The table below lists the net spin moment per atom and band gap of 13 crystals of space group C2, all calculated with r2SCAN in VASP.

| crystal | net moment per atom (μB) | band gap (eV) |
|---|---|---|
| ZrTiFe2Pb2Bi2O12 | 0.500 | 1.6 |
| Ni4WMo3O16 | 0.333 | 1.3 |
| MgZnCo2F10 | 0.571 | 1.2 |
| Li4VCO6 | 0.083 | 1.1 |
| MgV2ZnF10 | 0.286 | 1.0 |
| Li7Mn4RhO12 | 0.583 | 0.7 |
| Li7Mn4CoO12 | 0.583 | 0.6 |
| Li7Mn4IrO12 | 0.583 | 0.6 |
| CaCo2Si4O12 | 0.421 | 0.4 |
| MnZnSb2O7 | 0.455 | 0.4 |
| Ga4Co6GeSn3 | 0.229 | 0.0 |
| CoRu4Mo3 | 0.192 | 0.0 |
| Co4RuMo3 | 0.677 | 0.0 |

The band gap and the net spin moment per atom show no clear relation to each other here. If the table is split in two, the 4 crystals that contain manganese average 0.551 μB in net spin moment per atom, while the remaining ones average 0.366 μB. Co4RuMo3 has the largest net spin moment per atom in the table, 0.677 μB, and Li4VCO6 the smallest net spin moment per atom, 0.083 μB.

These results do not reveal whether each crystal can be produced in practice. A few of them exist only on paper.